Computed elastic constant C11 and Young's modulus of crystals that contain sodium

Below are calculated elastic constant C11 and Young's modulus for 10 crystals that contain sodium. The calculations used SevenNet-0 and ran in SevenNet 0.13.0.

| crystal | structure | C11 (GPa) | Young's modulus (GPa) |
|---|---|---|---|
| NaLaTi2O6 | Fm-3m | 318 | 237.33 |
| Na2TaNbO6 | R3 | 199 | 133.69 |
| Na2CrCoO4 | P-3m1 | 152 | 98.62 |
| NaBiF4 | R-3m | 96 | 58.39 |
| Na2PtC2 | P-3m1 | 43 | 49.56 |
| Na4TaO4 | I4/m | 48 | 45.42 |
| NaSbSe2 | R-3m | 66 | 44.06 |
| Na3LuCdSe4 | P-43m | 43 | 28.32 |
| Na6BiAs | P-6m2 | 25 | 15.77 |
| Na5CuSb2 | R-3m | 33 | 9.22 |

The Young's modulus ranges from 9.22 GPa for Na5CuSb2 up to 237.33 GPa for NaLaTi2O6. Crystals with a higher Young's modulus mostly have a higher elastic constant C11 as well. The rule is not strict, though. Na2PtC2 and NaSbSe2 go against the trend. The Young's modulus is 49.56 GPa for Na2PtC2 and 44.06 GPa for NaSbSe2. But the elastic constant C11 is 43 GPa for Na2PtC2 and 66 GPa for NaSbSe2, so it is lower for Na2PtC2. Group the crystals by whether they contain oxygen. The 4 that do have a mean Young's modulus of 128.77 GPa. The others have 34.22 GPa.